### Films with (11-20) faces that contain germanium: band gap, surface energy and mean nearest-neighbour distance

This table shows the band gap, surface energy and mean nearest-neighbour distance of 10 films with (11-20) faces that contain germanium. None of the values is measured: all were calculated in the unnamed plane-wave code with r2SCAN.

| crystal | crystal structure | film | band gap (eV) | surface energy (J/m²) | mean nearest-neighbour distance (Å) |
|---|---|---|---|---|---|
| NbGe2(11-20) | P6_222 | 5.8 Å | 0.00 | 1.77 | 2.63 |
| CuGeAsSe(11-20) | R3m | 7.9 Å | 0.39 | 0.55 | 2.37 |
| W2SiGe(11-20) | P-6m2 | 7.8 Å | 0.00 | 2.42 | 2.49 |
| CaSiGe(11-20) | R3m | 3.9 Å | 0.18 | 0.86 | 2.54 |
| ZnGeO3(11-20) | R-3 | 7.5 Å | 2.59 | 1.31 | 1.87 |
| Si2GeC(11-20) | P3m1 | 3.5 Å | 0.28 | 0.41 | 1.91 |
| Si6GeC(11-20) | R3m | 9.2 Å | 0.00 | 1.35 | 2.17 |
| La3ScGe3(11-20) | P-6m2 | 4.7 Å | 0.00 | 0.99 | 2.83 |
| LaCo2Ge(11-20) | R-3m | 6.1 Å | 0.00 | 1.41 | 2.39 |
| Si3Ge4C(11-20) | R3m | 3.7 Å | 0.80 | 0.65 | 2.16 |

The surface energy and the band gap tend to move in opposite directions: where the surface energy is higher, the band gap is mostly smaller. The tendency is not without exceptions. Compare ZnGeO3(11-20) with Si2GeC(11-20): the surface energy of ZnGeO3(11-20), 1.31 J/m², is higher than the 0.41 J/m² of Si2GeC(11-20), and yet the band gap of ZnGeO3(11-20), 2.59 eV, is larger than that of Si2GeC(11-20), 0.28 eV. Of all the crystals listed, W2SiGe(11-20) has the highest surface energy, at 2.42 J/m². The lowest surface energy belongs to Si2GeC(11-20), at 0.41 J/m².